Computed Debye temperature, elastic constant C12 and volume per atom across crystals of two elements

The table lists the Debye temperature, elastic constant C12 and volume per atom of 17 crystals of two elements, calculated with PET-OMat-S in UPET 0.3.1.

```
crystal	structure	elastic Debye temperature (K)	C12 (GPa)	volume per atom (Å³)
Mn3Al	Fm-3m	510.3	94.1	11.9
ZrRu	CsCl type	381.6	98.8	17.5
MgSe	zinc blende	246.5	39.1	27.0
NbN	I4_1md	746.1	176.2	11.1
PtMo3	Pm-3n	325.9	171.6	15.7
MnNi2	I4/mmm	401.8	50.6	11.7
TaCd3	Cu3Au type	254.3	80.3	19.9
SiSn4	R-3m	219.8	23.0	33.2
La3Ni2	R-3	113.5	38.8	25.5
NbC	zinc blende	406.4	166.8	14.4
Ni4N	Pm-3m	434.8	133.6	10.3
CoCu2	CdI2 type	388.9	123.1	11.5
PtPb2	I4/mcm	111.7	59.2	24.5
HgTe	rock salt	154.0	34.7	29.1
Co3Ag	P-6m2	350.1	133.7	12.7
ThZn2	P6/mmm	234.5	47.2	21.7
Cu3Ir	I4/mmm	293.0	168.1	12.6
```

Of the crystals listed, NbN has the highest elastic constant C12 (176.2 GPa) and SiSn4 the lowest elastic constant C12 (23.0 GPa). Crystals with a larger volume per atom tend to have a lower elastic constant C12. The tendency does not hold for PtMo3 and MnNi2. Although PtMo3 has the larger volume per atom, 15.7 Å³ compared with 11.7 Å³, its elastic constant C12 of 171.6 GPa is higher than the 50.6 GPa of MnNi2. Although MnNi2 and CoCu2 differ little in volume per atom, with 11.7 Å³ and 11.5 Å³, the elastic constant C12 is 50.6 GPa for MnNi2 and 123.1 GPa for CoCu2.